Here we have 7 sheets that contain selenium. Their maximum atomic spin moment and energy above the bulk were computed with rVV10, using VASP.

\begin{tabular}{lrrr}
\hline
crystal & form & max. spin moment of an atom (μB) & energy above the bulk (J/m²) \\
\hline
MnPSe3 & 2 layers & 4.2 & 0.3 \\
Mn2SbPSe6 & single layer & 3.7 & 0.4 \\
Fe2P2Se3S3 & single layer & 3.3 & 0.4 \\
Cr2SiGeSe6 & 2 layers & 3.0 & 0.4 \\
VCrP2Se8 & 2 layers & 2.8 & 0.4 \\
VCr2Te4Se2 & 2 layers & 2.7 & 0.6 \\
PtMoSeS3 & 2 layers & 0.0 & 0.4 \\
\hline
\end{tabular}

- The maximum atomic spin moment and the energy above the bulk tend to move in opposite directions: where the maximum atomic spin moment is larger, the energy above the bulk is mostly lower.
- Look at VCr2Te4Se2 and PtMoSeS3 to see that the rule is not strict: VCr2Te4Se2 has a larger maximum atomic spin moment (2.7 μB against 0.0 μB), but a higher energy above the bulk (0.6 J/m² against 0.4 J/m²).
- If we split the table, the 4 crystals that contain phosphorus average 3.5 μB in maximum atomic spin moment, the remaining ones 1.9 μB.
- Of all entries, MnPSe3 has the largest maximum atomic spin moment, at 4.2 μB, and PtMoSeS3 the smallest, at 0.0 μB.